### Computed mean nearest-neighbour distance and surface energy for films that contain magnesium

Each of the 9 films that contain magnesium in the table was calculated with PET-OMat-S using UPET 0.3.1, and the columns give their mean nearest-neighbour distance and surface energy.

```
crystal	crystal structure	film	mean nearest-neighbour distance (Å)	surface energy (J/m²)
MgSb2O6(100)	P4_2/mnm	9.4 Å	1.986	1.149
MgSe(11-20)	wurtzite	8.4 Å	2.536	0.402
Mg2Zn3CdO6(10-10)	P31m	14.9 Å	1.982	1.060
MgZn3CdS5(11-20)	R3m	3.9 Å	2.303	0.307
Mg4Se3S(11-20)	P-6m2	8.9 Å	2.530	0.398
MgZn(100)	Pmmn	4.7 Å	2.780	0.709
MgCoO2(100)	Pmn2_1	6.6 Å	1.916	1.121
MgSiN2(010)	Pna2_1	13.0 Å	1.809	1.955
MgS(10-10)	P6_3mc	3.5 Å	2.294	0.721
```

The surface energy ranges from 0.307 J/m² for MgZn3CdS5(11-20) to 1.955 J/m² for MgSiN2(010). As a rule, though not always, a crystal with a larger mean nearest-neighbour distance has a lower surface energy. MgZn(100) and MgZn3CdS5(11-20) go against this trend. MgZn(100) has the larger mean nearest-neighbour distance of the two (2.780 Å against 2.303 Å), yet its surface energy, 0.709 J/m², is higher than that of MgZn3CdS5(11-20), 0.307 J/m².